Density of states near the Fermi level and Fermi velocity of crystals that contain niobium

For 13 crystals that contain niobium, we calculated the density of states near the Fermi level and Fermi velocity with PBE, using SIESTA 5.4.2, and collect the results here. The mean atomic mass is not a calculated result but follows from the formula.

| crystal | DOS within 0.2 eV of the Fermi level (states/eV per atom) | mean Fermi velocity (×10⁵ m/s) | mean atomic mass (u) |
|---|---|---|---|
| NbB2 (P6/mmm) | 0.3 | 8.08 | 38.2 |
| NbMoN2 (R-3m) | 0.7 | 5.37 | 54.2 |
| NbAg (Cmmm) | 0.8 | 5.34 | 100.4 |
| NbMoCN (R3m) | 0.4 | 5.20 | 53.7 |
| NbCu (WC type) | 0.8 | 4.89 | 78.2 |
| TiNbGe2 (Cmmm) | 0.6 | 4.01 | 71.5 |
| Nb2PC (P3m1) | 0.6 | 3.72 | 57.2 |
| NbCoRu2 (P4/mmm) | 1.2 | 3.65 | 88.5 |
| TiNbN2 (P-6m2) | 0.5 | 3.59 | 42.2 |
| Nb2CN (Imm2) | 0.5 | 3.38 | 53.0 |
| NbCrC2 (P-6m2) | 0.6 | 3.04 | 42.2 |
| NbVN2 (P3m1) | 0.5 | 2.67 | 43.0 |
| YNbZnPt (Pm) | 0.9 | 2.48 | 110.6 |

Crystals with a higher mean atomic mass tend to have a higher density of states near the Fermi level as well. NbMoCN runs against this trend: its mean atomic mass is higher than that of NbCrC2 (53.7 u against 42.2 u), yet its density of states near the Fermi level, at 0.4 states/eV per atom, is lower than the 0.6 states/eV per atom of NbCrC2. In this set, the density of states near the Fermi level is highest for NbCoRu2 (1.2 states/eV per atom) and lowest for NbB2 (0.3 states/eV per atom).